# Computed band gaps of crystals of space group I4/mmm that contain indium

Below are calculated band gaps for 6 crystals of space group I4/mmm that contain indium. The calculations used WC and ran in FLEUR. These calculations start from structures that were already relaxed with PBEsol. The mean atomic mass is simply worked out from the chemical formula, not from the calculations.

```
crystal,mean atomic mass (u),band gap (eV)
GaIn2N3,57,0.2
TiIn2,93,0.0
NaIn2,84,0.0
Sc3In2N5,43,0.3
In,115,0.0
Ba3In2O5F2,63,1.8
```

As a rule, the mean atomic mass goes down as the band gap goes up. It is a tendency, not a law. Not every crystal fits. Ba3In2O5F2 has a larger band gap than GaIn2N3, 1.8 eV against 0.2 eV. Yet its mean atomic mass is higher, 63 u against 57 u.